## Work function and mean nearest-neighbour distance across films that contain tantalum, computed values

Each of the 15 films that contain tantalum in the table was calculated with PBEsol in the unnamed plane-wave code, and the columns give the work function and mean nearest-neighbour distance that came out.

| crystal | crystal structure | film | work function (eV) | mean nearest-neighbour distance (Å) |
|---|---|---|---|---|
| ZrTaC2(010) | C2/m | 6.4 Å | 3.8 | 2.133 |
| Ta3NbW5(100) | – | 10 Å, Ta at the surface | 4.3 | 2.693 |
| TaWMoP3(11-20) | P3m1 | 4.8 Å | 4.6 | 2.419 |
| TaWSi2Ge2(010) | – | 8 Å, Ge at the surface | 4.3 | 2.583 |
| Ta8Pt(100) | I4/mmm | 19.2 Å | 4.1 | 2.786 |
| HfTa2Nb2C5(010) | Imm2 | 4.5 Å | 3.3 | 2.148 |
| TaW(100) | Cmmm | 14.4 Å | 4.1 | 2.716 |
| Ta4W(100) | I4/m | 10.9 Å | 4.1 | 2.722 |
| TaC(11-20) | WC type | 10.6 Å | 4.1 | 2.170 |
| TaMoN(101) | P4/nmm | 11.4 Å | 4.7 | 2.125 |
| Ta4NbC4(001) | I4/m | 8.9 Å | 3.8 | 2.126 |
| Ti2TaSi3(010) | – | 12 Å, Ta at the surface | 4.0 | 2.623 |
| TaNbN2(110) | Cmc2_1 | 4.1 Å | 3.1 | 2.071 |
| Ta2BP(11-20) | R-3m | 5.0 Å | 4.6 | 2.282 |
| Ta2Nb3Si5C10(11-20) | – | 8 Å, Ta at the surface | 4.2 | 1.900 |

The mean nearest-neighbour distance does not follow the work function in any clear way across these crystals. Averaged over the 5 crystals that contain niobium, the work function is 3.7 eV. For the remaining crystals the average is 4.2 eV. In the work function column the two ends are TaMoN(101) and TaNbN2(110): TaMoN(101) has the largest work function with 4.7 eV, and TaNbN2(110) the smallest work function with 3.1 eV.